GLLB-SC calculations in GPAW gave the minimum direct gaps listed here for 14 crystals that contain tin. Relaxation of the structures had been done with PBE, ahead of the calculations listed here. Unlike the other columns, the mean atomic mass followed directly from the formula.

```
crystal     structure  minimum direct gap (eV)  mean atomic mass (u)
Ba2ZrSnO6       Fm-3m                     6.39                  58.1
SnF2           rutile                     4.80                  52.2
Mg2SnO4        spinel                     4.26                  33.0
SnPb2O4      P4_2/mbc                     3.80                  85.3
SnPbO3           P4mm                     3.68                  74.8
SiGe3Sn2N8         Pm                     2.54                  42.5
SnO2         P4_2/nmc                     2.53                  50.2
SnO2             Pa-3                     2.36                  50.2
GeSnN2           Ima2                     2.08                  54.8
AuSn2PO6         Pmm2                     1.55                  56.1
SnPbB12        P4/mmm                     1.39                  32.5
MgSnAs2         I-42d                     1.16                  73.2
ZnSnPb6Te8       P2/m                     1.11                 153.0
Si5Ge6Sn        P-4m2                     0.62                  57.9
```

The minimum direct gap ranged from 0.62 eV for Si5Ge6Sn to 6.39 eV for Ba2ZrSnO6. In this set, minimum direct gap and mean atomic mass appeared unrelated. A mean minimum direct gap of 3.51 eV was found for the 7 crystals that contain oxygen, and of 1.96 eV for the others.